### Values of product of resistivity and mean free path, density and Drude plasma energy in crystals of space group Imm2 that contain nitrogen

For 13 crystals of space group Imm2 that contain nitrogen, we calculated the product of resistivity and mean free path, density and Drude plasma energy with r2SCAN, using the unnamed plane-wave code. The results are collected in the table below. We include the mean atomic mass for reference. It is obtained from the formula, not computed.

```
crystal    resistivity × mean free path (×10⁻¹⁶ Ω m²)  density (g/cm³)  mean atomic mass (u)  Drude plasma energy (eV)
ZrTiVN3                                          8.15              6.3                    39                      5.28
ZrV2CN2                                          9.27              6.4                    39                      4.66
Ti2VMoN2                                        15.27              6.3                    45                      2.97
ZrTiNbN3                                         7.68              7.0                    46                      6.96
ZrTiMoN3                                        11.67              7.3                    46                      4.64
Ti2NbMoN2                                       13.61              6.8                    52                      2.86
ZrNb2CN2                                         9.14              7.7                    53                      6.60
Ti2RuMoN2                                       17.77              7.7                    53                      3.29
ZrMo2CN2                                        11.03              8.1                    54                      4.97
NbMoN2                                          10.99              8.6                    54                      4.84
ZrHfTiN3                                         7.47              8.9                    60                      7.28
WMoN2                                            6.16             12.6                    77                      7.25
ZrHf2CN2                                         9.77             11.2                    81                      7.00
```

Of the crystals listed, 3 contain vanadium. Their density averages 6.3 g/cm³, against 8.6 g/cm³ for the remaining ones. The mean atomic mass and the density largely go together in this set: a higher mean atomic mass usually comes with a higher density. Compare Ti2VMoN2 and ZrV2CN2. Ti2VMoN2 has the higher mean atomic mass, 45 u against 39 u, yet the density of Ti2VMoN2, at 6.3 g/cm³, is lower than the 6.4 g/cm³ of ZrV2CN2.